### The maximum atomic spin moment and ionisation energy of films that contain nickel from calculation

Listed in the table are the maximum atomic spin moment and ionisation energy of 7 films that contain nickel, computed with PBE using the VASP 6.6.1 code.

| crystal | crystal structure | film | max. spin moment of an atom (μB) | ionisation energy (eV) |
|---|---|---|---|---|
| Ga2NiSe4(101) | I-42m | 4.9 Å | 1.0 | 5.28 |
| Zn2NiO3(110) | – | 10 Å, Ni at the surface | 1.5 | 5.13 |
| NiAs2O6(11-20) | P-31m | 9.7 Å | 1.6 | 6.94 |
| Sr2NiWO6(100) | I4/m | 5.6 Å | 1.5 | 4.21 |
| La2NiSnO6(010) | P2_1/c | 11.6 Å | 1.6 | 4.90 |
| Ni2O3(0001) | R-3c | 8.8 Å | 1.3 | 5.26 |
| Sr2NiMoO6(100) | I4/m | 5.6 Å | 1.4 | 4.24 |

There is no obvious tendency connecting ionisation energy and maximum atomic spin moment in this table, so one cannot be used to guess the other.